# Table of calculated electron affinity, minimum direct gap and ionisation energy for films with (10-10) faces

Calculations with PBE, carried out in VASP, provided the electron affinity, minimum direct gap and ionisation energy of the 14 films with (10-10) faces given in the table.

| crystal | crystal structure | film | electron affinity (eV) | minimum direct gap (eV) | ionisation energy (eV) |
|---|---|---|---|---|---|
| InSb(10-10) | wurtzite | 12.1 Å | 4.1 | 0.48 | 4.6 |
| PbSnS2(10-10) | R-3m | 6.0 Å | 4.0 | 0.55 | 4.5 |
| HgTe(10-10) | P3_221 | 17.8 Å | 4.2 | 0.79 | 5.0 |
| InP(10-10) | wurtzite | 10.9 Å | 4.2 | 0.97 | 5.2 |
| ZnO(10-10) | wurtzite | 8.5 Å | 4.8 | 1.03 | 5.8 |
| Si(10-10) | P6_3/mmc | 6.7 Å, H-capped | 3.6 | 1.08 | 4.7 |
| SiGe(10-10) | wurtzite | 6.8 Å, H-capped | 3.5 | 1.09 | 4.6 |
| GaIn5P6(10-10) | P31m | 12.5 Å | 4.0 | 1.18 | 5.2 |
| InAs(10-10) | wurtzite | 3.8 Å | 3.7 | 1.35 | 5.1 |
| CdS(10-10) | wurtzite | 14.6 Å | 4.6 | 1.36 | 6.0 |
| GaP(10-10) | wurtzite | 13.5 Å | 3.9 | 1.51 | 5.2 |
| ZnTe(10-10) | – | 11 Å, Te at the surface | 3.6 | 1.56 | 5.2 |
| ZnS(10-10) | wurtzite | 6.7 Å | 3.7 | 2.35 | 6.0 |
| SiO2(10-10) | R32 | 9.3 Å | 4.1 | 3.77 | 7.9 |

The largest minimum direct gap in the table is found for SiO2(10-10), at 3.77 eV, and the smallest for InSb(10-10), at 0.48 eV. The minimum direct gaps and ionisation energies in the table are broadly correlated: crystals with a larger minimum direct gap mostly show a higher ionisation energy.

An exception to this trend is InAs(10-10): its minimum direct gap is larger than that of ZnO(10-10) (1.35 eV vs 1.03 eV), yet its ionisation energy is lower (5.1 eV vs 5.8 eV). A further exception is found for SiGe(10-10) and InP(10-10): SiGe(10-10) has the larger minimum direct gap of the two (1.09 eV against 0.97 eV), yet its ionisation energy (4.6 eV) is lower than that of InP(10-10) (5.2 eV). The 3 crystals that contain silicon have a mean minimum direct gap of 1.98 eV, whereas the mean for the remaining crystals is 1.19 eV.